## Results for crystals of space group Cmcm: density and mean nearest-neighbour distance

Below are 9 crystals of space group Cmcm with their density and mean nearest-neighbour distance. All values were calculated with optB88-vdW using CP2K 2026.2.

```json
[
  {"crystal": "Al2Ru", "density (g/cm³)": 6.1, "mean nearest-neighbour distance (Å)": 2.60},
  {"crystal": "WO3", "density (g/cm³)": 6.0, "mean nearest-neighbour distance (Å)": 1.80},
  {"crystal": "NaBF4", "density (g/cm³)": 2.5, "mean nearest-neighbour distance (Å)": 1.57},
  {"crystal": "BaSi", "density (g/cm³)": 4.4, "mean nearest-neighbour distance (Å)": 2.96},
  {"crystal": "V3AsP2", "density (g/cm³)": 5.6, "mean nearest-neighbour distance (Å)": 2.41},
  {"crystal": "MgAg2", "density (g/cm³)": 7.2, "mean nearest-neighbour distance (Å)": 2.87},
  {"crystal": "AuPdSi2", "density (g/cm³)": 8.9, "mean nearest-neighbour distance (Å)": 2.54},
  {"crystal": "AgPdSi2", "density (g/cm³)": 6.6, "mean nearest-neighbour distance (Å)": 2.55},
  {"crystal": "SrSi", "density (g/cm³)": 3.5, "mean nearest-neighbour distance (Å)": 2.88}
]
```

The mean nearest-neighbour distance ranges from 1.57 Å for NaBF4 up to 2.96 Å for BaSi. Knowing the density of a crystal here doesn't tell you much about its mean nearest-neighbour distance. With a density of 6.1 g/cm³ for Al2Ru and 6.0 g/cm³ for WO3, the two are almost level, yet their values of mean nearest-neighbour distance differ clearly, at 2.60 Å and 1.80 Å.